This table lists the formation energy, minimum optical phonon frequency, mean nearest-neighbour distance and elastic constant C44 of 12 crystals of space group I-4. The values were calculated with PBEsol in GPAW.

| crystal | formation energy (eV/atom) | min. optical phonon at Γ (cm⁻¹) | mean nearest-neighbour distance (Å) | C44 (GPa) |
|---|---|---|---|---|
| HfSnTe4 | -0.1850 | 26.39 | 2.7342 | 9.41 |
| GaAuHg2Te4 | -0.1822 | 22.23 | 2.7019 | 23.96 |
| MgHgPb2As4 | 0.0169 | 29.34 | 2.6442 | 24.64 |
| ZrSnSe4 | -0.5807 | 37.10 | 2.5373 | 9.52 |
| CaGa2Se4 | -0.9447 | 71.94 | 2.4933 | 16.86 |
| CaAl2Se4 | -1.1377 | 77.36 | 2.4729 | 16.62 |
| GaCuHg2S4 | -0.4167 | 36.94 | 2.3500 | 33.20 |
| InAsS4 | -0.2129 | 68.80 | 2.2393 | 16.62 |
| VBS4 | -0.4299 | 66.97 | 1.9652 | 9.06 |
| SiGeSn2O8 | -1.8729 | 88.87 | 1.7949 | 32.84 |
| AlPO4 | -2.6225 | 122.20 | 1.5786 | 16.37 |
| BSbO4 | -1.6780 | 167.80 | 1.5422 | 23.90 |

The highest minimum optical phonon frequency in the table belongs to BSbO4 (167.80 cm⁻¹). The lowest minimum optical phonon frequency belongs to GaAuHg2Te4 (22.23 cm⁻¹). When the minimum optical phonon frequency is higher, the formation energy is usually lower.

One exception can be seen when InAsS4 is compared with ZrSnSe4. InAsS4 has the higher minimum optical phonon frequency, 68.80 cm⁻¹ against 37.10 cm⁻¹. But its formation energy is higher, -0.2129 eV/atom against -0.5807 eV/atom. The mean minimum optical phonon frequency differs between two groups. It is 126.29 cm⁻¹ for the 3 crystals that contain oxygen. It is 48.56 cm⁻¹ for the others.